We ran WC calculations in SIESTA for 8 point defects in crystals that contain oxygen, and the table shows the resulting maximum atomic spin moment and gap between filled and empty levels. We started from structures that had been relaxed with r2SCAN.

```
crystal    crystal structure                                      defect  max. spin moment of an atom (μB)  gap between filled and empty levels (eV)
MnGeO3                   R-3                  Sn-doped, cell of 40 atoms                               4.4                                     1.004
La2O3                   Ia-3  La vacancy (site 2 of 2), cell of 39 atoms                               0.2                                     0.000
K6Si2O7               P2_1/c   K vacancy (site 1 of 3), cell of 29 atoms                               0.1                                     0.000
HfNb2O6             P4_2/mnm                Hf vacancy, cell of 35 atoms                               0.0                                     0.000
Zr3GeO8                I-42m                  Sc-doped, cell of 24 atoms                               0.1                                     0.000
Cs3TaO8                I-42m                  Cl-doped, cell of 24 atoms                               0.5                                     0.477
TaNbV2O10                 Pm                                        5% N                               0.6                                     0.039
YTaO4                   C2/c                  Ba-doped, cell of 24 atoms                               0.4                                     0.101
```

Crystals with a larger maximum atomic spin moment tend to have a larger gap between filled and empty levels as well, though not in every case. One exception is TaNbV2O10 with 5% N. Its maximum atomic spin moment is larger than that of Cl-doped Cs3TaO8 (0.6 μB against 0.5 μB), yet its gap between filled and empty levels is smaller (0.039 eV against 0.477 eV).